# Calculated mean nearest-neighbour distance and density of crystals of space group Fmm2

For 17 crystals of space group Fmm2, the table gives the mean nearest-neighbour distance and density as calculated with MACE-MPA-0 in MACE 0.3.16. Mean atomic masses are obtained from the formulas alone and are not results of the calculations.

```
crystal	mean atomic mass (u)	mean nearest-neighbour distance (Å)	density (g/cm³)
TaWMo	153.6	2.7316	15.319
Ta2W2C3N	97.5	2.1944	15.067
NbW2Mo2	130.5	2.7339	13.281
NbWMo	124.2	2.7376	12.419
Lu3GeN3O2	74.6	2.0077	10.352
Zr5HfAgAu2	126.3	2.9697	9.918
Cu12SiGeSn2	68.8	2.5748	8.485
NbAl5AgW2	78.2	2.6207	8.184
La3Eu3Ga2O10	65.1	2.1354	7.581
Si2GePb2C3	72.4	2.0801	7.245
Mo3Si4Ge2	60.6	2.6037	7.122
Y3GeN3O2	45.9	2.0547	5.802
Sc4AlGaIn2N8	38.6	2.1901	5.696
FeCu2SnS4	53.7	2.3241	4.434
Al2Ga2PN3	33.3	1.9912	4.196
Hf2SiGeO8	48.8	1.7642	3.216
TiSi3O8	21.7	1.6369	1.835
```

Among these crystals, TaWMo has the highest density, at 15.319 g/cm³, and TiSi3O8 the lowest density, at 1.835 g/cm³. Where the density is higher, the mean atomic mass is mostly higher as well.

Ta2W2C3N runs against this tendency: its density is higher than that of Zr5HfAgAu2 (15.067 g/cm³ vs. 9.918 g/cm³), but its mean atomic mass is lower (97.5 u vs. 126.3 u). The lower density of Zr5HfAgAu2 relative to Ta2W2C3N, despite heavier atoms, follows from its larger volume per atom: 21.1 Å³ for Zr5HfAgAu2 and 10.7 Å³ for Ta2W2C3N. The same holds for Y3GeN3O2 and FeCu2SnS4: although the density of Y3GeN3O2 (5.802 g/cm³) is higher than that of FeCu2SnS4 (4.434 g/cm³), the mean atomic mass of Y3GeN3O2 (45.9 u) is lower than that of FeCu2SnS4 (53.7 u). With a volume per atom of 20.1 Å³ against 13.1 Å³ for Y3GeN3O2, FeCu2SnS4 has the lower density even though its atoms are heavier. For the 5 crystals that contain tungsten, the mean density is 12.854 g/cm³, compared with 6.324 g/cm³ for the rest. For TaWMo and Ta2W2C3N, the density is almost the same (15.319 g/cm³, 15.067 g/cm³), while the mean atomic mass differs clearly (153.6 u, 97.5 u).